Table of longitudinal speed of sound and density for crystals that contain nickel

Using UPET with PET-OMat-S, we computed the longitudinal speed of sound and density of 12 crystals that contain nickel. The results are listed in the table.

\begin{tabular}{lrrr}
\hline
crystal & structure & longitudinal speed of sound (km/s) & density (g/cm³) \\
\hline
Ti3NiSi8 & Cmmm & 7.767 & 3.8 \\
Fe3NiB2 & Cmcm & 7.137 & 7.7 \\
FeNiSi4 & P4/mmm & 6.446 & 4.8 \\
CoNi6PtSi8 & Pm & 6.148 & 6.9 \\
Ni2PtRu2Si10 & R3m & 5.649 & 6.0 \\
Ta2Ni3Ru3 & Pmmm & 5.502 & 12.9 \\
Ni2Cu2Ru & I4/mmm & 5.343 & 9.6 \\
Ni2SiGe & P2\_1 & 5.062 & 7.3 \\
CeNi2SiGe & I4mm & 5.045 & 7.4 \\
Al2Ni3Pt3 & Fmmm & 4.921 & 12.8 \\
Lu3YNi4Sb4 & P-43m & 4.442 & 9.0 \\
CoNiPt2 & Cm & 4.318 & 15.7 \\
\hline
\end{tabular}

- CoNiPt2 had the highest density of all the crystals, 15.7 g/cm³, whereas the density of Ti3NiSi8 was the lowest, 3.8 g/cm³.
- When the crystals were compared, those with a higher longitudinal speed of sound mostly had a lower density.
- This did not hold for Fe3NiB2 and Ni2PtRu2Si10. The longitudinal speed of sound of Fe3NiB2 was higher, 7.137 km/s against 5.649 km/s, yet its density was higher, 7.7 g/cm³ against 6.0 g/cm³.
- For the 6 crystals that contain silicon, the mean density came to 6.0 g/cm³, compared with 11.3 g/cm³ for all the others.